Listed are 17 point defects in crystals that contain oxygen with their maximum gap near the Fermi level and change in volume per atom, all computed at the PBEsol level in VASP 6.6.1.

| crystal | crystal structure | defect | max. gap near the Fermi level (eV) | change in volume (%) |
|---|---|---|---|---|
| Rb3NbO8 | I-42m | F-doped, cell of 24 atoms | 2.28 | 5.183 |
| KAlSiO4 | P6_3 | In-doped, cell of 42 atoms | 3.97 | 4.726 |
| MgZn3O4 | Amm2 | La-doped, cell of 32 atoms | 1.17 | 4.247 |
| AlInCdO4 | R3m | Sn-doped, cell of 28 atoms | 0.71 | 3.986 |
| K3SbO4 | P2/c | Cs-doped, cell of 32 atoms | 1.82 | 3.908 |
| ZnO | zinc blende | Y-doped, cell of 32 atoms | 0.71 | 3.336 |
| Ba2SrTi3O9 | Amm2 | Cs-doped, cell of 30 atoms | 1.97 | 3.075 |
| Cu7AgO4 | P2/m | Cl-doped, cell of 24 atoms | 0.38 | 2.469 |
| Al3InO6 | Cm | 16.7% N | 2.81 | 2.109 |
| ScAlIn2O6 | R3 | Ge-doped, cell of 40 atoms | 2.44 | 1.530 |
| MgO | wurtzite | Ga-doped, cell of 36 atoms | 3.07 | 1.190 |
| YVO4 | I4_1/amd | Ru-doped, cell of 36 atoms | 1.68 | 0.952 |
| SiO2 | P6_322 | Se-doped, cell of 36 atoms | 3.71 | 0.408 |
| ZnSiO3 | R32 | Cu-doped, cell of 40 atoms | 2.23 | −0.220 |
| Ba2LiInO4 | P4/mmm | 12.5% La | 1.27 | −0.556 |
| LaTiNO2 | I2_12_12_1 | Y-doped, cell of 30 atoms | 1.45 | −0.869 |
| MnWO4 | P2/c | Nb-doped, cell of 24 atoms | 0.28 | −1.707 |

Across these crystals, maximum gap near the Fermi level and change in volume per atom vary without a clear connection. The change in volume per atom ranges from −1.707 % for Nb-doped MnWO4 to 5.183 % for F-doped Rb3NbO8.